**Crystals that contain lead and their calculated band gaps**

For this numerical experiment the band gaps of 18 crystals that contain lead were calculated with PBE, using GPAW, and the results are collected in the following table. As a preliminary step, the crystal structures had been relaxed with PBE+D3(BJ), and these structures were then used unchanged. The mean atomic mass listed for each crystal follows from its formula alone and does not come from the calculations.

| crystal | structure | mean atomic mass (u) | band gap (eV) |
|---|---|---|---|
| SiGe2Pb3Cl18 | R32 | 60 | 2.1 |
| ZrPb3Se4S4 | P3m1 | 96 | 0.0 |
| GePbCl6 | P312 | 62 | 2.0 |
| ZrPbN2 | P3m1 | 82 | 0.9 |
| Si2GePb3Cl18 | R32 | 58 | 2.2 |
| MgPbO2 | P4mm | 66 | 1.7 |
| PtPb2 | P-3m1 | 203 | 0.0 |
| ZnPbF6 | P4/mmm | 48 | 0.0 |
| SiPbCl6 | P312 | 56 | 3.3 |
| GePbAs2 | P3m1 | 107 | 0.0 |
| TiPbN2 | P3m1 | 71 | 0.4 |
| SnPbO2 | P4mm | 89 | 0.6 |
| HgPbSe2 | P-6m2 | 141 | 0.0 |
| MnPbF6 | P4/mmm | 47 | 0.0 |
| MgPbF6 | P4/mmm | 43 | 0.0 |
| HfPbN2 | P3m1 | 103 | 1.0 |
| HgPbF6 | P4/mmm | 65 | 0.0 |
| MnPbI2Cl2 | P2/m | 98 | 1.8 |

In the present set, the mean atomic mass varies without any clear dependence on the band gap. If only the 3 crystals that contain silicon are considered, the average band gap is 2.5 eV, whereas the other crystals give an average of 0.6 eV. When one element is exchanged for the next one down its group, as in TiPbN2 0.4 eV, ZrPbN2 0.9 eV, HfPbN2 1.0 eV, the band gap increases at each step.

Whether every one of these crystals can be made is not something these calculations reveal, and some of them exist only on paper.